## Table of maximum shift of a host atom, outward shift of the neighbours and defect formation energy for point defects in crystals that contain platinum

For 7 point defects in crystals that contain platinum, the maximum shift of a host atom, outward shift of the neighbours and defect formation energy were calculated with PET-OMAD-S, using UPET 0.3.1, and are given in the following table.

\begin{tabular}{lrrrrr}
\hline
crystal & crystal structure & defect & max. shift of a host atom (Å) & mean outward shift of neighbours (Å) & defect formation energy (eV) \\
\hline
CuPt & R-3m & Pt-on-Cu antisite, cell of 32 atoms & 0.055 & 0.0 & -0.010 \\
Ba2AuPtAs2 & P-6m2 & Au vacancy, cell of 23 atoms & 0.074 & -0.1 & 0.907 \\
TlPt5Si & P4/mmm & Tl vacancy, +2.25\% biaxial strain in the (001) plane, cell of 27 atoms & 0.102 & -0.1 & 2.263 \\
PtSe2 & – & Se-on-Pt antisite, sheet, cell of 36 atoms & 0.141 & 0.1 & 0.510 \\
PtSi & Pnma & Pt vacancy, cell of 31 atoms & 0.230 & -0.1 & 0.480 \\
Ti4NiPt3Si8 & Pm & Ti vacancy (next to 2 Pt and 6 Si), cell of 31 atoms & 0.571 & -0.2 & 2.072 \\
ScTaGa2Pt2 & Pmc2\_1 & Pt vacancy (4-fold site), cell of 23 atoms & 0.815 & -0.5 & 2.176 \\
\hline
\end{tabular}

Of all crystals listed, the Se-on-Pt antisite in PtSe2 has the largest outward shift of the neighbours (0.1 Å) and the Pt vacancy in ScTaGa2Pt2 the smallest (-0.5 Å). A larger maximum shift of a host atom goes, as a rule, with a smaller outward shift of the neighbours. Of the Se-on-Pt antisite in PtSe2 and the Au vacancy in Ba2AuPtAs2, it is the Se-on-Pt antisite in PtSe2 that has the larger maximum shift of a host atom (0.141 Å, against 0.074 Å for the Au vacancy in Ba2AuPtAs2). Its outward shift of the neighbours, however, is larger: 0.1 Å against -0.1 Å.